For 17 films with (010) faces we compute the density of states near the Fermi level, work function and surface energy with PBE, using Quantum ESPRESSO 7.5, and collect the results in the table below.

| crystal | crystal structure | film | DOS within 0.2 eV of the Fermi level (states/eV per atom) | work function (eV) | surface energy (J/m²) |
|---|---|---|---|---|---|
| Ca2AgSi(010) | Amm2 | 5.9 Å | 0.709 | 3.04 | 0.7 |
| HfTa2NbO8(010) | Imm2 | 7.0 Å | 0.336 | 4.33 | 0.7 |
| CoAgSi2(010) | Pmn2_1 | 19.5 Å | 0.576 | 5.06 | 1.0 |
| TaNb3O8(010) | Cmmm | 3.5 Å | 0.582 | 5.41 | 1.2 |
| YNi(010) | Pnma | 10.3 Å | 0.723 | 3.31 | 1.3 |
| ZrTiN2(010) | Pmmn | 4.5 Å | 0.508 | 2.65 | 1.3 |
| Ru2SbP(010) | Pmn2_1 | 6.5 Å | 0.836 | 4.32 | 1.3 |
| HfTi2N3(010) | Immm | 8.7 Å | 0.461 | 2.60 | 1.4 |
| SiC(010) | Cm | 5.6 Å | 0.273 | 4.83 | 1.4 |
| Al3Co2Ag2(010) | Cm | 7.1 Å | 1.050 | 4.21 | 1.6 |
| TaVH(010) | Fdd2 | 4.5 Å | 0.790 | 4.42 | 1.8 |
| Al2Mo(010) | Cmmm | 12.1 Å | 0.933 | 4.29 | 1.9 |
| TaNbAl6(010) | C2/m | 3.9 Å | 0.909 | 4.19 | 2.0 |
| Ti2GaSi(010) | Pmc2_1 | 10.2 Å | 1.086 | 4.24 | 2.1 |
| MnIrSi(010) | Pnma | 7.7 Å | 0.592 | 4.74 | 2.2 |
| TaWN2(010) | Pmc2_1 | 11.7 Å | 0.376 | 4.34 | 2.4 |
| NbPt2(010) | Immm | 8.0 Å | 0.782 | 4.61 | 2.6 |

- For the work function, TaNb3O8(010) marks the upper end of the table at 5.41 eV, and HfTi2N3(010) marks the lower end at 2.60 eV.
- In this table the work function and the density of states near the Fermi level show no clear relation.
- The 3 crystals that contain titanium have a mean work function of 3.16 eV, the others one of 4.36 eV.